## Values of band gap and volume per atom calculated for crystals of space group P3m1 that contain fluorine

The table lists the band gap and volume per atom of 8 crystals of space group P3m1 that contain fluorine, calculated with PBEsol in VASP 6.6.1.

```
crystal       band gap (eV)  volume per atom (Å³)
MgCuNF                 0.00                  13.3
MgZnAsF                0.47                  20.3
LiCuBrF                0.19                  17.4
MgZnNF                 0.00                  13.6
CsRbSnF6               5.42                  18.0
CsRb2KZr2F12           6.91                  17.5
CsTiTlF6               4.11                  17.7
Li3Ag3BrF5             0.00                  12.2
```

Crystals with a larger band gap tend to have a larger volume per atom as well. One departure from this trend concerns CsRb2KZr2F12 and MgZnAsF. Although the band gap of CsRb2KZr2F12 is larger (6.91 eV versus 0.47 eV), its volume per atom is smaller (17.5 Å³ versus 20.3 Å³). Among these crystals, the volume per atom is largest for MgZnAsF (20.3 Å³) and smallest for Li3Ag3BrF5 (12.2 Å³).